The minimum optical phonon frequency and volume per atom of crystals of three elements

Here are 13 crystals of three elements with their minimum optical phonon frequency and volume per atom. None of these numbers were measured. They come from PET-OMat-S calculations run in UPET. Unlike the other values, the mean atomic mass is fixed by the formula alone.

```
crystal    structure  mean atomic mass (u)  min. optical phonon at Γ (cm⁻¹)  volume per atom (Å³)
ZnBe4Ag        F-43m                 34.88                            157.8                 10.41
Ti3InN4        Pm-3m                 39.31                            132.2                 10.51
MgPtO2          R-3m                 62.85                            147.1                 11.23
Cu4AgRh           Cm                 77.49                            114.9                 13.27
CsCr2O6        Fd-3m                 36.99                           -415.4                 13.60
NaW3O9        P6/mmm                 55.27                           -376.8                 14.54
Al3NiAg3          Cm                 66.18                             68.4                 15.51
LaIrSi3         I4mm                 83.08                            111.6                 18.28
Ga4CdAu       Pmn2_1                 98.05                             16.7                 20.40
V2GeTe4        I-4m2                 97.84                            -40.6                 26.28
HfAu2S3           Cc                111.44                             16.9                 29.29
AuPdBi8         C222                197.52                             23.0                 29.50
GeSn2Pb   I2_12_12_1                129.31                             26.5                 35.06
```

- Crystals with a larger volume per atom mostly have a higher mean atomic mass as well. The rule is not strict, though.
- Not every crystal fits. CsCr2O6 has a larger volume per atom than MgPtO2, 13.60 Å³ against 11.23 Å³. Yet its mean atomic mass is lower, 36.99 u against 62.85 u.
- Likewise, compare NaW3O9 with Cu4AgRh. The volume per atom is 14.54 Å³ for NaW3O9 and 13.27 Å³ for Cu4AgRh. The mean atomic mass is 55.27 u for NaW3O9 and 77.49 u for Cu4AgRh. Here the crystal with the larger volume per atom has the mean atomic mass that is lower.
- HfAu2S3 and AuPdBi8 nearly match in volume per atom (29.29 Å³ and 29.50 Å³). Their mean atomic mass values, 111.44 u and 197.52 u, are far apart.

Not every frequency in the table is a real one. The negative entries are imaginary frequencies. They signal that the structure is not stable in this arrangement.